# A table of crystals of two elements: volume per atom, maximum zone-centre phonon frequency without LO shift and minimum optical phonon frequency

Here are 18 crystals of two elements, each with its volume per atom, maximum zone-centre phonon frequency without LO shift and minimum optical phonon frequency as calculated using PET-OMAD-S in UPET 0.3.1.

| crystal | volume per atom (Å³) | max. phonon at Γ, no LO shift (cm⁻¹) | min. optical phonon at Γ (cm⁻¹) |
|---|---|---|---|
| MoN (P6_3/mmc) | 9.813 | 618.1 | 117.80 |
| Cr3O (P-31c) | 9.940 | 494.4 | -75.43 |
| Cu6Ag (C2/m) | 12.120 | 230.5 | 105.25 |
| Ta3B2 (P4/mbm) | 12.386 | 590.1 | 142.84 |
| NbC (P6_3mc) | 12.837 | 671.5 | 104.17 |
| CuW (P4/nmm) | 13.862 | 224.1 | 92.45 |
| VPt2 (Immm) | 14.151 | 238.1 | 108.18 |
| PtMo (Pmma) | 14.857 | 220.7 | 95.74 |
| NbRe5 (Cmmm) | 15.075 | 224.3 | -36.20 |
| AlAg (NiAs type) | 16.102 | 265.1 | 48.37 |
| Ta3Mo (P4/mmm) | 16.961 | 204.7 | 108.02 |
| ZrSi (Pnma) | 17.287 | 390.7 | 144.91 |
| Nb3Sb (Pm-3n) | 17.977 | 232.9 | 107.96 |
| Nb5Sn3 (I4/mcm) | 19.029 | 284.7 | 82.51 |
| MoSb (WC type) | 19.090 | 259.0 | 237.05 |
| Al2Se3 (R-3c) | 20.369 | 362.0 | 104.15 |
| Ge11Sn (Cm) | 23.759 | 277.6 | 40.26 |
| La2Bi (I4/mmm) | 33.052 | 141.7 | 33.87 |

For minimum optical phonon frequency, MoSb sits at the upper end of the table with 237.05 cm⁻¹ and Cr3O at the lower end with -75.43 cm⁻¹. As far as this table goes, the maximum zone-centre phonon frequency without LO shift and the minimum optical phonon frequency seem to be unrelated. Those 4 crystals that contain molybdenum come out at 139.65 cm⁻¹ for the mean minimum optical phonon frequency, and the remaining crystals at 71.66 cm⁻¹. Although CuW and NbRe5 barely differ in maximum zone-centre phonon frequency without LO shift (224.1 cm⁻¹ and 224.3 cm⁻¹), their minimum optical phonon frequency is clearly different (92.45 cm⁻¹ and -36.20 cm⁻¹).

The phonon frequencies are tabulated below. By convention, imaginary frequencies are given as negative numbers, and any such value indicates that the structure is unstable in this arrangement.